## Results for single layers: in-plane Young's modulus and mean nearest-neighbour distance

The table below lists the in-plane Young's modulus and mean nearest-neighbour distance I have calculated so far for 9 single layers, using PBE+D3(BJ) in VASP.

```
crystal   in-plane Young's modulus (N/m)  mean nearest-neighbour distance (Å)
C                                    346                               1.4244
SnO2                                 118                               2.1192
Si                                    71                               2.2436
SnS2                                  70                               2.5833
GaTe                                  57                               2.5614
LuInAsCl                              55                               2.7946
Ge                                    52                               2.3583
LuTlAsCl                              51                               2.8153
InSe                                  48                               2.6626
```

As far as I can see, the mean nearest-neighbour distance tends to run against the in-plane Young's modulus: where the in-plane Young's modulus is higher, the mean nearest-neighbour distance is usually smaller. I note an exception in SnS2 compared with Ge: its in-plane Young's modulus is higher (70 N/m versus 52 N/m), while its mean nearest-neighbour distance is larger (2.5833 Å versus 2.3583 Å). Of the crystals in the table, C has the highest in-plane Young's modulus (346 N/m) and InSe the lowest in-plane Young's modulus (48 N/m).